Computed elastic constant C13, Poisson's ratio, longitudinal speed of sound and elastic constant C12 of crystals that contain mercury

We compute the elastic constant C13, Poisson's ratio, longitudinal speed of sound and elastic constant C12 of 10 crystals that contain mercury with Stillinger-Weber, using LAMMPS, and collect the results in the table.

| crystal | structure | C13 (GPa) | Poisson's ratio | longitudinal speed of sound (km/s) | C12 (GPa) |
|---|---|---|---|---|---|
| Zn2HgSe2S | I-4m2 | 57.5 | 0.3254 | 4.139 | 45.6 |
| Hg4Te2SeS | R3m | 35.9 | 0.3501 | 2.945 | 37.9 |
| Cd2Hg5Se7 | R3m | 34.8 | 0.3156 | 3.286 | 37.5 |
| Hg4Te3Se | P-4m2 | 36.9 | 0.3462 | 2.819 | 29.8 |
| ZnHg2Se3 | I-4m2 | 43.6 | 0.3346 | 3.356 | 35.2 |
| ZnCdHgSe3 | P3m1 | 35.8 | 0.3063 | 3.738 | 42.3 |
| ZnHg3Te4 | P-4m2 | 36.1 | 0.3454 | 2.938 | 29.4 |
| Hg3SeS2 | R3 | 44.3 | 0.3405 | 3.411 | 49.0 |
| Zn2CdHgTe4 | I-4 | 38.7 | 0.3270 | 3.365 | 35.9 |
| CdHgS2 | P-4m2 | 47.8 | 0.2857 | 4.147 | 34.9 |

The table places Hg4Te2SeS at the top in Poisson's ratio, with 0.3501, and CdHgS2 at the bottom, with 0.2857. A higher Poisson's ratio tends to go with a lower longitudinal speed of sound in this set.

One exception involves Hg3SeS2 and Cd2Hg5Se7. The Poisson's ratio of Hg3SeS2 is higher (0.3405 against 0.3156), but its longitudinal speed of sound is higher (3.411 km/s against 3.286 km/s). Averaged over the 4 crystals that contain cadmium, the Poisson's ratio comes to 0.3086, against 0.3404 for the rest. The calculations do not tell whether each of these crystals can actually be made. Some of them exist only on paper.